The values in this table come from LAK calculations in VASP and cover the densities of states near the Fermi level of 17 crystals that contain carbon. A relaxation with PBE precedes these calculations and supplies the crystal structures. The calculations do not produce the mean atomic mass. It comes directly from the chemical formula.

```
crystal	mean atomic mass (u)	DOS within 0.2 eV of the Fermi level (states/eV per atom)
GePb2C (P-4m2)	125	0.333
Ta3NbC4 (Cmmm)	85	0.300
TaSiSnC (Pmm2)	85	0.525
HfNbC2 (R-3m)	74	0.301
HfNbC2 (P-6m2)	74	0.351
OsBC (P6_3mc)	71	0.463
SiSn2C (P3m1)	69	0.099
TaNb2C3 (Immm)	67	0.314
Li4Tl2SeC (R-3m)	66	0.222
WSiC2 (P3m1)	59	0.354
WSiC2 (P6_3mc)	59	0.427
Zr2SiC (Pmmn)	56	0.218
ZnNi3C (Pm-3m)	51	0.815
Ta2Si3C5 (R3m)	51	0.227
TiNbAlC (P-3m1)	45	0.285
NbVC2 (P-6m2)	42	0.271
MoSiC2 (P3m1)	37	0.447
```

SiSn2C marks the lower end of the density of states near the Fermi level values with 0.099 states/eV per atom, and ZnNi3C the upper end with 0.815 states/eV per atom. The mean atomic mass does not follow the density of states near the Fermi level in any clear way here.